Using Quantum ESPRESSO 7.5 with PBE, the effective hole mass and band gap were calculated for 14 crystals that contain zinc, and the results are collected in the table below. The column with the mean atomic mass follows from the formula alone and is not a calculated result.

```
crystal      structure  mean atomic mass (u)  hole mass (mₑ)  band gap (eV)
Mg6ZnO7           R-3m                    23           1.732           3.40
Zn3SiO5            R3m                    34           2.185           1.08
MgZn4O5             Cm                    37           0.557           1.09
MgZnSnO4        Pmc2_1                    39           2.202           1.79
MgZn4CdO6         P3m1                    41           0.642           0.39
Zn4GeO5            R3m                    41           3.129           0.32
Zn7SeS6            R3m                    52           0.423           1.45
BaZnNF          P4/nmm                    59           0.856           1.56
Zn4HgS5          I-4m2                    62           0.335           1.17
Zn3Cd2SeS4         R3m                    63           0.338           1.19
Mg3ZnTe3Se         R3m                    75           0.320           1.69
Zn6Te2Se3S        P3m1                    76           0.216           0.33
Mg2Zn5CdTe8        R3m                    94           0.343           0.92
MgZn2CdTe4          Pm                    97           0.223           1.15
```

Crystals with a larger effective hole mass mostly have a lower mean atomic mass, although this is a tendency and not a strict rule. Zn4GeO5 departs from this tendency: its effective hole mass is larger than that of Mg6ZnO7 (3.129 mₑ against 1.732 mₑ), yet its mean atomic mass is higher (41 u against 23 u). The mean atomic mass of Zn3Cd2SeS4 is 63 u and that of Mg2Zn5CdTe8 is 94 u, a clear difference, even though their effective hole mass is nearly the same (0.338 mₑ and 0.343 mₑ). For the crystals that contain oxygen, 6 in total, the mean effective hole mass is 1.741 mₑ. For the rest it is 0.382 mₑ. Zn4GeO5 has the largest effective hole mass in the table (3.129 mₑ), while the smallest effective hole mass belongs to Zn6Te2Se3S (0.216 mₑ).

Band gaps calculated with PBE are usually smaller than measured ones.